### Point defects in crystals that contain mercury: outward shift of the neighbours, maximum shift of a host atom, defect formation energy and gap between filled and empty levels

This table gives outward shift of the neighbours, maximum shift of a host atom, defect formation energy and gap between filled and empty levels for 6 point defects in crystals that contain mercury. Calculations done in the unnamed plane-wave code at the r2SCAN+rVV10 level.

```
crystal     crystal structure                                               defect  mean outward shift of neighbours (Å)  max. shift of a host atom (Å)  defect formation energy (eV)  gap between filled and empty levels (eV)
Tl2HgSiTe4              I-42m                         Si vacancy, cell of 31 atoms                                 0.547                          0.874                           2.2                                       0.6
CdHgS2                    R3m  S vacancy (next to 1 Cd and 3 Hg), cell of 27 atoms                                -0.368                          0.689                           1.8                                       1.3
Zn3Hg2Se5                 R3m    Se-on-Hg antisite (site 2 of 2), cell of 30 atoms                                -0.012                          1.311                           1.4                                       0.9
GaCuHg2Se4              I-42m                         Cu vacancy, cell of 31 atoms                                -0.112                          0.121                           0.6                                       0.0
HgO                      Pnma                          O vacancy, cell of 31 atoms                                -0.289                          0.405                           0.5                                       1.7
ZnHgSeS                  P3m1    S-on-Se antisite (next to 4 Zn), cell of 32 atoms                                -0.080                          0.082                          -0.3                                       0.2
```

Largest value of defect formation energy is for the Si vacancy in Tl2HgSiTe4 (2.2 eV). Smallest is for the S-on-Se antisite in ZnHgSeS (-0.3 eV). Crystals with a larger maximum shift of a host atom mostly have a higher defect formation energy too. Not without exceptions. Not all pairs follow. For the Se-on-Hg antisite in Zn3Hg2Se5, maximum shift of a host atom is 1.311 Å and defect formation energy is 1.4 eV. For the Si vacancy in Tl2HgSiTe4, maximum shift of a host atom is 0.874 Å and defect formation energy is 2.2 eV. So the larger maximum shift of a host atom comes with the lower defect formation energy here. Average defect formation energy: 0.6 eV over the 3 crystals that contain selenium, 1.5 eV over all others. Defect energies are for atoms exchanged with the pure elements. The defects carry no charge.